Using PBE in the unnamed code, we computed the minimum optical phonon frequency and formation energy of 10 crystals of three elements. The table summarizes these results. Unlike the other columns, the mean atomic mass comes from the formula.

```
crystal,structure,mean atomic mass (u),min. optical phonon at Γ (cm⁻¹),formation energy (eV/atom)
HfTiO4,C2/m,48.4,-158,-3.22
GdGa3O6,C2/m,46.2,67,-2.17
TaWSi2,P-6m2,105.2,127,-0.17
Na3TaSe4,I-43m,70.7,56,-0.97
GaInSe3,R-3,84.3,45,-0.42
Ti6AlN7,C2/m,29.4,194,-1.60
GaSb3N4,P-43m,61.4,-237,0.75
GaBSb2,C2/m,81.0,59,0.50
ScGa5N6,P3m1,39.8,60,-0.61
GaAlAs2,Pmn2_1,61.6,73,-0.42
```

No systematic dependence of the mean atomic mass on the minimum optical phonon frequency appears in these data. The minimum optical phonon frequency spans from −237 cm⁻¹ for GaSb3N4 to 194 cm⁻¹ for Ti6AlN7. In the table, imaginary phonon frequencies are listed as negative values. Their presence shows that the structure is unstable as given.